The following data cover 8 crystals that contain tungsten. For each, the table gives the density and volume per atom, calculated with PBEsol in VASP 6.6.1.

```
crystal            density (g/cm³)  volume per atom (Å³)
WS3 (ReO3 type)                4.7                 24.99
NbWMo (Fmm2)                  12.8                 16.08
WS (NiAs type)                12.7                 14.11
W2N (P-3m1)                   16.0                 13.20
WSe (zinc blende)             10.0                 21.90
W2C (CdI2 type)               17.0                 12.38
WC (Cmmm)                     14.3                 11.34
NbW (Cmmm)                    14.0                 16.45
```

Of the crystals listed, WS3 has the largest volume per atom, at 24.99 Å³, and WC has the smallest volume per atom, at 11.34 Å³. As a rule, crystals with a larger volume per atom have a lower density, though the tendency is not strict. One exception is NbW. Its volume per atom is larger than that of WS (16.45 Å³ against 14.11 Å³), yet its density is higher (14.0 g/cm³ against 12.7 g/cm³). NbW is denser than WS even though it has the larger volume per atom. The reason is that its atoms are heavier on average, 138.37 u against 107.95 u, and density is the mean atomic mass divided by the volume per atom.